Crystals of space group Cm and their volume per atom and minimum direct gap

The table lists 10 crystals of space group Cm. For each, it gives the volume per atom and minimum direct gap. All values were calculated with r2SCAN in VASP 6.6.1.

```
crystal,volume per atom (Å³),minimum direct gap (eV)
Sc2Al3BN6,10.8,3.5
La3ScO6,16.0,4.1
Ge2SnTe3,29.7,0.6
Al6GaAs6P,22.5,2.0
Si7Ge9,21.5,0.7
Al3GaS6,18.9,2.2
ZnCd3Se2S2,25.6,1.4
ZrHf2TiO8,13.4,3.5
KPH2SO3,14.2,5.4
Rb2Au2I5Cl,39.8,0.8
```

The volume per atom tends to go against the minimum direct gap. Crystals whose minimum direct gap is larger mostly have a volume per atom that is smaller. Not every pair fits. ZnCd3Se2S2 has the larger minimum direct gap, 1.4 eV compared with 0.7 eV for Si7Ge9. Its volume per atom, 25.6 Å³, is larger than the 21.5 Å³ of Si7Ge9. Among these crystals, KPH2SO3 has the largest minimum direct gap. Ge2SnTe3 has the smallest one. 3 of the crystals contain oxygen. Their mean minimum direct gap is 4.3 eV. For the others it is 1.6 eV.